Density and Young's modulus for a set of crystals that contain manganese

This table gives the density and Young's modulus of 10 crystals that contain manganese. The figures were calculated, using PET-OMat-S within UPET.

| crystal | structure | density (g/cm³) | Young's modulus (GPa) |
|---|---|---|---|
| BaMnF6 | Fm-3m | 2.90 | 38 |
| MgMnO2 | Cm | 3.49 | 99 |
| MnCdCu4Sn2S8 | Amm2 | 4.50 | 64 |
| Mn2Al4NiAg | Pmmm | 5.83 | 144 |
| MnTeSe | P2_1/c | 7.61 | 148 |
| Mn2MoSi | Heusler | 8.04 | 277 |
| NbMn | Cmmm | 8.32 | 176 |
| HfMn3Fe3SiGe5 | P2 | 8.39 | 213 |
| MnFePd2 | I-4m2 | 9.31 | 120 |
| MnCr2Ni2Pt3 | Cmmm | 13.27 | 235 |

The density ranges from 2.90 g/cm³ for BaMnF6 up to 13.27 g/cm³ for MnCr2Ni2Pt3. As a general trend, a crystal with a higher density tends to have a higher Young's modulus too. Compare MnFePd2 with Mn2MoSi. The density is 9.31 g/cm³ for MnFePd2 and 8.04 g/cm³ for Mn2MoSi, so MnFePd2 has the higher density, but its Young's modulus is lower: 120 GPa against 277 GPa.